We used SIESTA with vdW-DF-cx to calculate the band gap and maximum atomic spin moment of 8 crystals of space group R-3, and the table summarizes what came out. Before the calculations, the structures were relaxed with a different method, PBEsol. The column of mean atomic masses is derived from the formulas, not from the calculations.

```
crystal      band gap (eV)  mean atomic mass (u)  max. spin moment of an atom (μB)
La2MgMnO6              1.6                    45                               2.5
CaLa2MnO6              1.7                    47                               2.6
NaLa2FeO6              0.8                    45                               2.3
La2AlFeO6              0.0                    46                               3.3
BaNi2P2O8              1.5                    34                               1.5
La2MnCdO6              1.8                    54                               2.6
Ba2Zr2V3O12            0.0                    42                               1.3
La2MnZnO6              1.7                    49                               2.6
```

There is a general tendency for the mean atomic mass to be higher where the maximum atomic spin moment is larger. A counterexample is La2AlFeO6, whose maximum atomic spin moment (3.3 μB) is larger than that of La2MnCdO6 (2.6 μB) but whose mean atomic mass (46 u) is lower than the value for La2MnCdO6 (54 u).